Using UPET 0.3.1 with PET-MAD-S 1.6+D3(BJ), we computed the density, lattice parameter a and transverse speed of sound of 10 crystals of space group P-4m2 that contain phosphorus. The table gives the values.

| crystal | density (g/cm³) | a (Å) | transverse speed of sound (km/s) |
|---|---|---|---|
| Al2AsP | 3.103 | 3.925 | 3.7 |
| B2PN | 3.243 | 2.880 | 8.0 |
| Li2Zn2AsP | 4.364 | 4.067 | 3.5 |
| GaInP2 | 4.539 | 3.982 | 2.9 |
| GaIn5P6 | 4.705 | 4.092 | 2.7 |
| LiIn3P2Te2 | 4.878 | 4.272 | 2.0 |
| GaIn2As2P | 5.278 | 4.128 | 2.5 |
| In4SbAsP2 | 5.303 | 4.287 | 2.2 |
| In2SbP | 5.365 | 4.350 | 2.1 |
| In3CuP2Te2 | 5.490 | 4.252 | 2.1 |

Crystals with a higher density mostly had a larger lattice parameter a as well, though not in every case. An exception to this was found in In3CuP2Te2 compared with In4SbAsP2: 5.490 g/cm³ against 5.303 g/cm³ for the density, which is higher for In3CuP2Te2, but 4.252 Å against 4.287 Å for the lattice parameter a, which is smaller for In3CuP2Te2.